Below you will find 7 crystals that contain fluorine. Their band gaps were calculated with PBEsol+D3(BJ), and VASP 6.6.1 was the program used. For the geometry, the structures were taken as relaxed earlier with r2SCAN. The column with the mean atomic mass is worked out from the formula and is not an output of the calculations.

<table>
<tr><th>crystal</th><th>mean atomic mass (u)</th><th>band gap (eV)</th></tr>
<tr><td>NaMgF3 (Pnma)</td><td>21</td><td>7.0</td></tr>
<tr><td>Rb2KAsF6 (Fm-3m)</td><td>40</td><td>4.5</td></tr>
<tr><td>Rb2KAsClF5 (I4mm)</td><td>42</td><td>4.3</td></tr>
<tr><td>Rb2KAsCl5F (I4mm)</td><td>48</td><td>3.4</td></tr>
<tr><td>Rb2KAsCl3F3 (Fmm2)</td><td>45</td><td>3.4</td></tr>
<tr><td>SrAgSF (P4/nmm)</td><td>62</td><td>1.2</td></tr>
<tr><td>AgAuF4 (I4/mcm)</td><td>63</td><td>0.9</td></tr>
</table>

One trend stands out: when the mean atomic mass is higher, the band gap is in most cases smaller. The largest band gap belongs to NaMgF3, at 7.0 eV. At the other end sits AgAuF4, whose band gap of 0.9 eV is the smallest in the table.